Point defects in crystals that contain aluminium: distance to the site's neighbours and change in volume per atom from calculations

What you see in the table are the distance to the site's neighbours and change in volume per atom of 14 point defects in crystals that contain aluminium, calculated with r2SCAN using VASP.

```
crystal     crystal structure                      defect  mean distance to neighbours (Å)  change in volume (%)
AlGa2Sb2As               Imm2  Si-doped, cell of 30 atoms                            2.403                −1.878
ScAlGa2O6                  R3  Hf-doped, cell of 40 atoms                            2.088                 1.714
AlIn5As2P4               P3m1  Sn-doped, cell of 48 atoms                            2.728                 0.871
Al3Ga4As7                 R3m  Sn-doped, cell of 42 atoms                            2.574                 1.250
AlGa3Sb4                P-43m  Cd-doped, cell of 32 atoms                            2.768                 0.935
Sc2Al                P6_3/mmc                    16.7% In                            3.142                 1.435
Al2GaSb3                I-4m2  Si-doped, cell of 30 atoms                            2.454                −1.709
Nb3Al                   Pm-3n                    8.33% Zr                            3.055                 1.762
Al2GaInSb4                 Cm  Cd-doped, cell of 32 atoms                            2.782                −0.308
Al3GaIn2N6               P3m1  Hg-doped, cell of 36 atoms                            2.276                 2.724
AlRu                CsCl type                    12.5% As                            2.708                 2.491
AlIn3O6                    R3                    16.7% Ge                            2.088                −1.655
GaAlN2                   P3m1                    4.17% Si                            2.242                 3.242
Al                        fcc  Cd-doped, cell of 27 atoms                            2.871                 1.655
```

Group the crystals into those that contain gallium, 8 of them, and the others. The mean distance to the site's neighbours is 2.448 Å for the first group and 2.765 Å for the second. The change in volume per atom and the distance to the site's neighbours seem unrelated for these crystals, at least in any way the table makes clear.